Listed below are the substitution energy and change in volume per atom of 11 point defects in crystals that contain tin. All values were calculated with r2SCAN in VASP.

```
crystal,crystal structure,defect,substitution energy (eV),change in volume (%)
SiSn5C6,P31m,"P-doped, cell of 36 atoms",1.31,3.38
Si4Ge5Sn,Cm,"Bi-doped, cell of 30 atoms",1.36,2.83
Si5GeSn2,R3m,"Bi-doped, cell of 32 atoms",1.11,2.54
Si3Ge4Sn,Cm,"Bi-doped, cell of 32 atoms",1.46,2.50
Cu2ZnSnSe4,I-4,"Mo-doped, cell of 32 atoms",2.45,2.31
Si3SnC4,P-43m,"B-doped, cell of 32 atoms",1.61,1.26
MgSnN2,R3m,"C-doped, cell of 28 atoms",3.84,1.17
Sn2TeS,R-3m,"Se-doped, cell of 28 atoms",-0.06,0.76
HfSn3S8,R-3m,"In-doped, cell of 24 atoms",0.56,0.29
Zr3Sn,Pm-3n,"Sb-doped, cell of 32 atoms",-0.31,-0.11
ZrHf2SnO8,Pmmm,"Nb-doped, cell of 24 atoms",3.62,-0.31
```

No clear relation between substitution energy and change in volume per atom appears in these data. The change in volume per atom ranges from -0.31 % for Nb-doped ZrHf2SnO8 to 3.38 % for P-doped SiSn5C6. Energies are reported for neutral defects, taking the pure elements as the source and sink of atoms.